Films with (10-10) faces: ionisation energy, electron affinity and minimum direct gap

Take 11 films with (10-10) faces. Their ionisation energy, electron affinity and minimum direct gap, as listed below, were obtained from PBEsol calculations in the unnamed plane-wave code.

```
crystal,crystal structure,film,ionisation energy (eV),electron affinity (eV),minimum direct gap (eV)
Al2S3(10-10),R-3c,5.2 Å,6.661,3.8,3.0
MgZnO2(10-10),R-3m,4.3 Å,4.102,3.2,0.9
Li2HCl(10-10),R-3m,5.8 Å,5.516,1.7,3.8
Mg3Zn2CdO6(10-10),P31m,10.0 Å,5.935,4.2,1.8
CdSe(10-10),wurtzite,14.9 Å,5.681,4.7,1.0
MgCd5SeS5(10-10),P31m,6.2 Å,6.110,3.9,2.2
Ge(10-10),P6_3/mmc,"13.8 Å, H-capped",4.157,3.7,0.5
AcN(10-10),wurtzite,7.3 Å,2.066,1.9,0.6
GeSn(10-10),P-3m1,"3.7 Å, H-capped",4.461,4.1,0.4
MgO(10-10),P6_3/mmc,15.1 Å,5.264,2.2,3.1
Ge3Sn(10-10),P-3m1,"3.6 Å, H-capped",4.708,3.6,1.1
```

The minimum direct gap and the ionisation energy tend to move together. A larger minimum direct gap usually comes with a higher ionisation energy. There can be exceptions. Li2HCl(10-10) and MgCd5SeS5(10-10) break the pattern. The minimum direct gap of Li2HCl(10-10) is larger: 3.8 eV against 2.2 eV. But its ionisation energy is lower: 5.516 eV against 6.110 eV.